Computed maximum shift of a host atom and defect formation energy for carbon interstitials

Using UPET with PET-OMat-S, the maximum shift of a host atom and defect formation energy were calculated for 16 carbon interstitials, and the results are collected below.

| crystal | crystal structure | defect | max. shift of a host atom (Å) | defect formation energy (eV) |
|---|---|---|---|---|
| Zr2HfTiN4 | R3m | C interstitial, cell of 33 atoms | 1.402 | 4.4 |
| ZnSe | wurtzite | C interstitial, cell of 37 atoms | 0.959 | 5.0 |
| Cr4AlCuSe8 | F-43m | C interstitial, cell of 29 atoms | 0.759 | 3.8 |
| MgAl3B8 | Pmmm | C interstitial, cell of 49 atoms | 0.749 | 2.9 |
| Si3Ge2C | Imm2 | C interstitial, cell of 31 atoms | 0.673 | 1.6 |
| CoNi3Si8 | Pmmm | C interstitial, cell of 25 atoms | 0.604 | 3.6 |
| BaSi2 | CdI2 type | C interstitial, cell of 28 atoms | 0.390 | 2.3 |
| Nb6C5N | P-31m | C interstitial, cell of 37 atoms | 0.350 | 3.8 |
| NiSi2 | I4/mcm | C interstitial, +0.8% biaxial strain in the (001) plane, cell of 25 atoms | 0.343 | 2.2 |
| Zr2CN | P4/mmm | C interstitial, cell of 33 atoms | 0.299 | 4.4 |
| Al3Ag | P4/mmm | C interstitial, −1% biaxial strain in the (001) plane, cell of 33 atoms | 0.294 | 1.3 |
| ZrSi | Pnma | C interstitial, cell of 33 atoms | 0.188 | 1.7 |
| Zr2InC | P6_3/mmc | C interstitial, cell of 33 atoms | 0.174 | 1.9 |
| ThAl3 | P6_3/mmc | C interstitial, cell of 25 atoms | 0.140 | 0.9 |
| TaNbC | P2/m | C interstitial, cell of 25 atoms | 0.118 | −0.4 |
| Co | fcc | C interstitial, cell of 28 atoms | 0.094 | 0.6 |

The largest maximum shift of a host atom in the table belongs to the C interstitial in Zr2HfTiN4 (1.402 Å). The smallest belongs to the C interstitial in Co (0.094 Å). The table shows a tendency for defect formation energy and maximum shift of a host atom to increase together: where the defect formation energy is higher, the maximum shift of a host atom is mostly larger. The tendency does not hold for the C interstitial in Zr2CN compared with the C interstitial in Si3Ge2C. Although the defect formation energy of the C interstitial in Zr2CN is higher, 4.4 eV as opposed to 1.6 eV, its maximum shift of a host atom of 0.299 Å is smaller than the 0.673 Å of the C interstitial in Si3Ge2C. The defect energies refer to neutral defects and to atoms exchanged with the pure elements.